# Mean nearest-neighbour distance and electron affinity of films that contain oxygen

Below, 11 films that contain oxygen are listed together with their mean nearest-neighbour distance and electron affinity. All values were obtained from calculations with r2SCAN+rVV10 in the unnamed plane-wave code.

```
crystal	crystal structure	film	mean nearest-neighbour distance (Å)	electron affinity (eV)
TiO2(110)	Pbcn	3.5 Å	1.7868	4.4
LiNbO3(0001)	R-3	14.2 Å	1.9175	2.6
KLaTi2O6(100)	I-42m	10.9 Å	1.9926	3.7
MoPbO4(001)	I4_1/a	12.3 Å	1.8925	4.4
Ba2YNbO6(110)	Fm-3m	6.0 Å	2.1086	2.6
Ca4P2O(100)	I4/mmm	9.0 Å	2.5180	2.0
SiGeN2O(010)	Cm	7.5 Å	1.6807	4.6
MgSiO3(110)	Cmcm	7.7 Å	1.7603	2.9
LaY3O6(11-20)	P3m1	5.6 Å	2.1927	1.2
MgNiO3(0001)	R-3	4.5 Å	1.8606	2.8
Sr3SiO(100)	Pnma	7.1 Å	2.5927	1.8
```

Among the crystals listed, SiGeN2O(010) has the largest electron affinity, at 4.6 eV, and LaY3O6(11-20) the smallest, at 1.2 eV. In most cases, the electron affinity is smaller where the mean nearest-neighbour distance is larger. The tendency is not followed by MoPbO4(001) and MgSiO3(110). Although the mean nearest-neighbour distance of MoPbO4(001) is larger (1.8925 Å against 1.7603 Å), its electron affinity is larger than that of MgSiO3(110) (4.4 eV against 2.9 eV). TiO2(110) and MgSiO3(110) are nearly alike in mean nearest-neighbour distance (1.7868 Å and 1.7603 Å) yet differ clearly in electron affinity (4.4 eV and 2.9 eV).